Unnamed-code calculations with r2SCAN+D3(BJ)-ATM gave the volume per atom and birefringence of the 11 crystals that contain titanium tabulated below.

```
crystal            volume per atom (Å³)  birefringence, extraordinary less ordinary index
HfTiO4 (I-4m2)                   12.644                                           -0.1227
CaTiO3 (P4mm)                    11.595                                           -0.1029
TiSnO4 (I-4m2)                   12.550                                           -0.0618
Sr2TiO4 (I4/mmm)                 13.487                                           -0.0520
MgTiO3 (P4mm)                    12.262                                           -0.0515
SrTiO3 (P4mm)                    11.867                                           -0.0266
Ti2SiGeO8 (I-4m2)                10.024                                           -0.0127
SrTiO3 (I4/mcm)                  11.837                                            0.0027
SrCaTi2O6 (I-42m)                11.466                                            0.0114
TiGeO4 (I-4m2)                   10.919                                            0.0222
TiSiO4 (I-4m2)                    9.958                                            0.0681
```

The volume per atom ranges from 9.958 Å³ for TiSiO4 to 13.487 Å³ for Sr2TiO4. The volume per atom mostly falls as the birefringence rises, being smaller in crystals whose birefringence is higher. Against this, MgTiO3 has a higher birefringence than CaTiO3 (-0.0515 against -0.1029) but a larger volume per atom (12.262 Å³ against 11.595 Å³). In the series TiSiO4 9.958 Å³, TiGeO4 10.919 Å³, TiSnO4 12.550 Å³, one element moves down its group and the volume per atom rises at each step.